### Summary: density of states near the Fermi level and formation energy of crystals that contain antimony

The table lists the density of states near the Fermi level and formation energy of 14 crystals that contain antimony, which I calculated with PBE in Quantum ESPRESSO 7.5.

| crystal | structure | DOS within 0.2 eV of the Fermi level (states/eV per atom) | formation energy (eV/atom) |
|---|---|---|---|
| GaIn4Sb4As | R3m | 0.04 | -0.14 |
| LaYSb2 | R-3m | 0.15 | -1.23 |
| Ga2In2SbN3 | P1 | 0.21 | 0.11 |
| In3SbPN | Imm2 | 0.25 | 0.12 |
| In3Sb2N | I-4m2 | 0.33 | 0.22 |
| In2Au2SbAs2P | Pmm2 | 0.41 | 0.04 |
| NiSb2 | Pnnm | 0.43 | -0.18 |
| AlInSb2N4 | P3m1 | 0.43 | 0.22 |
| Ga2SbP | R-3m | 0.44 | -0.01 |
| NiAuSb2 | P-3m1 | 0.45 | -0.15 |
| InBSb2 | Cm | 0.45 | 0.54 |
| Nb5Sb4 | I4/m | 0.46 | -0.30 |
| Hf3Sb | P6_3/mmc | 1.20 | -0.21 |
| NaSb | zinc blende | 2.01 | 0.60 |

I find no clear link between the formation energy and the density of states near the Fermi level in this set. The highest density of states near the Fermi level I found is that of NaSb (2.01 states/eV per atom). The lowest density of states near the Fermi level is that of GaIn4Sb4As (0.04 states/eV per atom).